# Crystals that contain antimony: density, maximum atomic spin moment and mean nearest-neighbour distance

The table lists the density, maximum atomic spin moment and mean nearest-neighbour distance of 8 crystals that contain antimony, calculated with PBE in VASP 6.6.1.

| crystal | structure | density (g/cm³) | max. spin moment of an atom (μB) | mean nearest-neighbour distance (Å) |
|---|---|---|---|---|
| MnZnSb2O7 | C2 | 4.792 | 4.42 | 1.960 |
| BaSrVSbO6 | Pm | 4.674 | 0.61 | 2.010 |
| Ca2VSbO6 | P2_1/c | 4.797 | 1.49 | 2.082 |
| NaFe4Sb12 | Im-3 | 7.273 | 0.83 | 2.611 |
| MnGeSb2TeSe4 | Cm | 5.537 | 4.24 | 2.649 |
| EuOs4Sb12 | Im-3 | 9.411 | 6.55 | 2.704 |
| Mn2SbCl | P-6m2 | 4.951 | 4.00 | 2.775 |
| GdScSb4 | Amm2 | 7.265 | 6.73 | 3.131 |

Of all the entries, GdScSb4 has the largest mean nearest-neighbour distance, at 3.131 Å. The smallest mean nearest-neighbour distance, 1.960 Å, is found for MnZnSb2O7. The mean nearest-neighbour distance and the density broadly move together: crystals with a larger mean nearest-neighbour distance generally have a higher density.

For Mn2SbCl and NaFe4Sb12 the order is different: Mn2SbCl has the larger mean nearest-neighbour distance (2.775 Å versus 2.611 Å), while its density (4.951 g/cm³) is lower than that of NaFe4Sb12 (7.273 g/cm³). GdScSb4 relative to EuOs4Sb12 is a further case. Its mean nearest-neighbour distance is larger (3.131 Å and 2.704 Å respectively), whereas its density is lower (7.265 g/cm³ and 9.411 g/cm³ respectively).

Densities calculated with PBE are usually a little low, because its volumes are slightly larger than measured.